A comparison of width of the top valence band and c/a ratio for crystals that contain oxygen

For this report, the width of the top valence band and c/a ratio of 12 crystals that contain oxygen were calculated with PBEsol using the unnamed code, and the results are collected in the following table.

```
crystal  structure  top valence band width (eV)    c/a
RhAgO2        R-3m                         1.07  6.083
ScTlO2        R-3m                         1.48  5.946
CuCrO2        R-3m                         1.92  5.709
MgO           P3m1                         0.40  4.750
CoAgO2    P6_3/mmc                         0.82  4.308
MgSnO3         R-3                         0.29  2.672
LaAlO3        R-3c                         0.53  2.437
HgO         P3_121                         0.59  2.419
LaGaO3        R-3c                         0.67  2.404
SnTeO3         R3c                         0.53  2.109
BaO      NiAs type                         1.00  1.761
SnO2      P4_2/nmc                         1.32  1.519
```

Of all the crystals in the table, CuCrO2 has the largest width of the top valence band at 1.92 eV, while MgSnO3 has the smallest width of the top valence band at 0.29 eV. Comparing the width of the top valence band with the c/a ratio, no clear relation between the two can be seen for these crystals.